## Volume per atom and density in crystals of two elements

The table holds the volume per atom and density of 9 crystals of two elements. All values are my own calculations with MEAM, run in LAMMPS 22 Jul 2025.

| crystal | volume per atom (Å³) | density (g/cm³) |
|---|---|---|
| MgAl (P2/m) | 19.816 | 2.15 |
| TiCo (R-3m) | 13.264 | 6.69 |
| NiCu2 (fluorite) | 13.593 | 7.57 |
| Al2Pt (antifluorite) | 17.620 | 7.82 |
| MnNi (CsCl type) | 11.716 | 8.05 |
| Fe2Ni (CdI2 type) | 11.574 | 8.15 |
| FeNi (Cm) | 11.517 | 8.26 |
| CoPd (WC type) | 13.161 | 10.43 |
| Ni2Pt (P2/m) | 12.403 | 13.94 |

The largest volume per atom here belongs to MgAl, at 19.816 Å³. At the other end is FeNi, with 11.517 Å³. On the whole, the volume per atom is smaller where the density is higher. An exception I find is Al2Pt, whose density (7.82 g/cm³) is higher than that of TiCo (6.69 g/cm³) while its volume per atom (17.620 Å³) is larger than that of TiCo (13.264 Å³). Although the atoms of Al2Pt take up more room than those of TiCo, Al2Pt is the denser crystal. Its mean atomic mass, 83.0 u, is high enough compared with 53.4 u to outweigh the extra volume. I get a mean volume per atom of 12.161 Å³ for the 5 crystals that contain nickel and 15.965 Å³ for the remaining ones.